**A comparison of minimum direct gap, formation energy and mean nearest-neighbour distance across crystals of 5 elements**

The table below collects the minimum direct gap, formation energy and mean nearest-neighbour distance of 8 crystals of 5 elements, all of which were calculated with r2SCAN in the unnamed code.

| crystal | structure | minimum direct gap (eV) | formation energy (eV/atom) | mean nearest-neighbour distance (Å) |
|---|---|---|---|---|
| Al2GaInBP5 | R3m | 0.421 | -0.3616 | 2.27 |
| ZnAu2SiSe2S2 | C2 | 1.219 | -0.3632 | 2.29 |
| YMgGaSnN4 | Pm | 1.295 | -0.7467 | 2.04 |
| NaLiNbSbO6 | R3 | 3.710 | -2.2584 | 2.00 |
| BaNaTiBiO6 | F-43m | 1.255 | -2.2721 | 2.15 |
| LaAlSnPbO6 | F-43m | 3.947 | -2.5304 | 2.09 |
| ScNbSiGeO8 | I-4m2 | 3.765 | -2.8258 | 1.74 |
| ScHfTiCuO6 | R3 | 1.414 | -3.0657 | 1.97 |

The formation energy and the minimum direct gap tend to run in opposite directions here: a higher formation energy usually goes together with a smaller minimum direct gap. The comparison between LaAlSnPbO6 and ScHfTiCuO6 does not fit this picture. The formation energy of LaAlSnPbO6 is -2.5304 eV/atom, higher than the -3.0657 eV/atom of ScHfTiCuO6, but the minimum direct gap of LaAlSnPbO6 is larger, at 3.947 eV compared with 1.414 eV. Of all the crystals listed, LaAlSnPbO6 shows the largest minimum direct gap (3.947 eV), while the smallest minimum direct gap belongs to Al2GaInBP5 (0.421 eV).